This table summarises the work function and density of states near the Fermi level of 7 films that contain scandium. Each value comes from a revPBE calculation run in GPAW. The crystal structures were relaxed beforehand with PBEsol.

```
crystal          crystal structure                     film  work function (eV)  DOS within 0.2 eV of the Fermi level (states/eV per atom)
Mg3Sc(111)              Cu3Au type                    7.8 Å                3.58                                                       0.97
Sc2In(10-10)                     –   9 Å, Sc at the surface                3.56                                                       0.92
MgSc2Ga2(100)               P4/mbm                   14.5 Å                3.44                                                       0.79
ScTaGa2As2(110)               F222                    4.4 Å                4.03                                                       0.42
Sc3HfIn2(10-10)                  –   9 Å, Hf at the surface                3.83                                                       1.19
ScIn3(111)              Cu3Au type                   12.9 Å                3.92                                                       0.55
Sc3Ti2N5(001)                    –  11 Å, Ti at the surface                2.92                                                       0.31
```

Within this set, knowing the work function of a crystal says little about its density of states near the Fermi level. The work function ranges from 2.92 eV for Sc3Ti2N5(001) to 4.03 eV for ScTaGa2As2(110).